Calculated mean nearest-neighbour distance and minimum direct gap of 12 films with (11-20) faces are collected in the table. All values were obtained with PBE in VASP 6.6.1.

```
crystal            crystal structure    film  mean nearest-neighbour distance (Å)  minimum direct gap (eV)
Al2GaSb2As(11-20)               P3m1   8.6 Å                                2.572                      1.2
InBP2(11-20)                    P3m1   3.7 Å                                2.041                      0.9
Y2ScAlN4(11-20)                  R3m   4.9 Å                                2.105                      0.4
MgSnTeC(11-20)                   R3m   5.8 Å                                2.159                      0.6
RbLaO2(11-20)                   R-3m   5.6 Å                                2.477                      1.4
Zn2CdO3(11-20)                  P3m1   5.1 Å                                1.951                      1.2
ZnSe(11-20)                 wurtzite   6.1 Å                                2.426                      2.2
ZnSnBi2(11-20)                   R3m   4.7 Å                                2.794                      0.6
AgInTe2(11-20)                   R3m   4.7 Å                                2.742                      1.5
ZnSiN2(11-20)                    R3m   7.6 Å                                1.771                      1.2
GeTe(11-20)                      R3m  16.9 Å                                2.806                      0.7
Al2SbAs(11-20)                  P3m1   8.4 Å                                2.511                      1.4
```

In this table, the mean nearest-neighbour distance and the minimum direct gap vary largely independently of each other.